This table holds calculated effective electron mass and minimum direct gap for 9 crystals that contain nitrogen. The calculations used revPBE+D3(BJ) as implemented in SIESTA. The mean atomic mass is not a calculated result. It follows from the formula.

```json
[
  {"crystal": "H4NF", "structure": "P6_3mc", "electron mass (mₑ)": 0.598, "minimum direct gap (eV)": 6.75, "mean atomic mass (u)": 6.2},
  {"crystal": "Li2PNO2", "structure": "Cmc2_1", "electron mass (mₑ)": 0.572, "minimum direct gap (eV)": 6.10, "mean atomic mass (u)": 15.1},
  {"crystal": "AlN", "structure": "wurtzite", "electron mass (mₑ)": 0.376, "minimum direct gap (eV)": 4.50, "mean atomic mass (u)": 20.5},
  {"crystal": "ZnSiN2", "structure": "Pna2_1", "electron mass (mₑ)": 0.343, "minimum direct gap (eV)": 3.97, "mean atomic mass (u)": 30.4},
  {"crystal": "Sr2BBrN2", "structure": "R-3m", "electron mass (mₑ)": 0.394, "minimum direct gap (eV)": 3.27, "mean atomic mass (u)": 49.0},
  {"crystal": "ZnGeN2", "structure": "Pna2_1", "electron mass (mₑ)": 0.184, "minimum direct gap (eV)": 1.96, "mean atomic mass (u)": 41.5},
  {"crystal": "AlIn2N3", "structure": "Cmc2_1", "electron mass (mₑ)": 0.135, "minimum direct gap (eV)": 1.10, "mean atomic mass (u)": 49.8},
  {"crystal": "ZnSiN2", "structure": "R3m", "electron mass (mₑ)": 0.235, "minimum direct gap (eV)": 0.84, "mean atomic mass (u)": 30.4},
  {"crystal": "ZnSnN2", "structure": "Pna2_1", "electron mass (mₑ)": 0.049, "minimum direct gap (eV)": 0.34, "mean atomic mass (u)": 53.0}
]
```

ZnSnN2 sits at the bottom in minimum direct gap with 0.34 eV. H4NF sits at the top with 6.75 eV. In most cases, the minimum direct gap is larger where the effective electron mass is larger. Sr2BBrN2 runs against this: its effective electron mass is larger than that of AlN (0.394 mₑ against 0.376 mₑ), yet its minimum direct gap is smaller (3.27 eV against 4.50 eV).